The following table holds the density of states near the Fermi level and surface energy of 8 films that contain magnesium. The values come from calculations in FLEUR with PBEsol.

| crystal | crystal structure | film | DOS within 0.2 eV of the Fermi level (states/eV per atom) | surface energy (J/m²) |
|---|---|---|---|---|
| MgTi(110) | CsCl type | 9.4 Å | 1.4 | 1.1 |
| EuMg2Bi2(0001) | P-3m1 | 15.3 Å | 0.8 | 0.6 |
| LaMg2Ni(001) | Cmcm | 16.5 Å | 0.6 | 1.0 |
| MgNi2Sn(110) | Heusler | 12.9 Å | 0.5 | 1.2 |
| MgAg(10-10) | R-3m | 4.3 Å | 0.5 | 0.9 |
| MgAl2Cu(001) | Cmcm | 14.2 Å | 0.4 | 1.6 |
| MgAu(110) | CsCl type | 11.5 Å | 0.3 | 1.0 |
| MgHgS2(110) | P4/mmm | 5.3 Å | 0.2 | 0.3 |

In this set, the surface energy does not follow the density of states near the Fermi level in any clear way. The density of states near the Fermi level ranges from 0.2 states/eV per atom for MgHgS2(110) to 1.4 states/eV per atom for MgTi(110).